For 13 fluorine-doped crystals that contain oxygen I have put together the distance to the site's neighbours, change in volume per atom and substitution energy below. None of these numbers are measured. They come from SevenNet-0 calculations run in SevenNet.

| crystal | crystal structure | defect | mean distance to neighbours (Å) | change in volume (%) | substitution energy (eV) |
|---|---|---|---|---|---|
| ThO2 | fluorite | F-doped, cell of 24 atoms | 2.51 | 0.63 | 0.891 |
| Ta2Pb2O7 | Fd-3m | F-doped, cell of 44 atoms | 2.44 | 0.63 | -1.384 |
| Y2BiO2 | I4/mmm | F-doped, −0.75% biaxial strain in the (001) plane, cell of 25 atoms | 2.35 | -1.59 | 0.316 |
| HfO2 | Pca2_1 | F-doped, cell of 24 atoms | 2.30 | 1.58 | 1.357 |
| Mg4Zn3O7 | C2/m | F-doped, cell of 42 atoms | 2.28 | 1.75 | 0.870 |
| Hf3O | R-3c | F-doped, cell of 32 atoms | 2.27 | -0.09 | 1.548 |
| SrHfO3 | I4/mcm | F-doped, cell of 30 atoms | 2.25 | 1.25 | 1.032 |
| MgZn5O6 | P3m1 | F-doped, cell of 36 atoms | 2.23 | 1.76 | 0.228 |
| Ga2O3 | C2/m | F-doped, cell of 30 atoms | 2.10 | 1.87 | 0.469 |
| GaInO3 | Cm | F-doped, cell of 30 atoms | 2.05 | 3.07 | -0.353 |
| LuScSi2O7 | C2 | F-doped, cell of 33 atoms | 2.05 | 1.98 | 1.332 |
| GeO2 | P4_12_12 | F-doped, cell of 24 atoms | 1.96 | 2.76 | 0.582 |
| SiO2 | I-42d | F-doped, cell of 24 atoms | 1.83 | 2.17 | 2.502 |

The change in volume per atom ranges from -1.59 % for F-doped Y2BiO2 up to 3.07 % for F-doped GaInO3. On the whole, the change in volume per atom goes down as the distance to the site's neighbours goes up: where the distance to the site's neighbours is larger, the change in volume per atom is mostly smaller. An example that does not fit is F-doped ThO2, whose distance to the site's neighbours of 2.51 Å is larger than the 2.35 Å of F-doped Y2BiO2, while its change in volume per atom, at 0.63 %, is larger than the -1.59 % of F-doped Y2BiO2.

These are neutral defects, with energies given for exchange of atoms with the pure elements.